### A table of change in volume per atom, density of states near the Fermi level and distance to the site's neighbours for point defects in crystals that contain nitrogen

Using VASP with PBEsol, I calculated the change in volume per atom, density of states near the Fermi level and distance to the site's neighbours of 13 point defects in crystals that contain nitrogen, and these are the values.

```
crystal     crystal structure                                             defect  change in volume (%)  DOS within 0.4 eV of the Fermi level (states/eV per atom)  mean distance to neighbours (Å)
Fe3N                   P6_322                                              25% C                  0.02                                                        0.9                             1.89
VCrWN3                   P3m1                                            16.7% C                  0.26                                                        0.5                             2.09
Ti2CN                    R-3m                                              25% W                  1.59                                                        0.3                             2.16
Hf4CN                    Cmmm                         Ta-doped, cell of 24 atoms                 -0.93                                                        0.5                             2.19
ScN                 rock salt                                            3.7% Hf                 -0.05                                                        0.1                             2.20
Ti2TaWN4                 P3m1                                            4.17% O                 -0.05                                                        0.4                             2.22
Ta3Nb3V2N8               P3m1                                            4.17% B                  0.58                                                        0.2                             2.22
Zr4HfN5                I4/mmm                                           12.5% Ti                 -1.77                                                        0.3                             2.24
YSc2N3                   Fmmm   10% Zr, −2.25% biaxial strain in the (110) plane                 -0.01                                                        0.1                             2.25
Nb2CN                    Imm2                                              25% B                  1.36                                                        0.6                             2.26
Zr2Hf3N5                 Immm                                              20% C                  1.65                                                        0.3                             2.27
ZrHfN2                  P-6m2  12.5% O, −1.2% biaxial strain in the (0001) plane                  0.33                                                        0.3                             2.29
Hf5CN4                   R-3m                                              25% O                  0.17                                                        0.3                             2.31
```

Across these crystals, the distance to the site's neighbours shows no clear dependence on the change in volume per atom. Of all entries, Zr2Hf3N5 with 20% C shows the largest change in volume per atom, at 1.65 %, while the smallest change in volume per atom belongs to Zr4HfN5 with 12.5% Ti, at -1.77 %.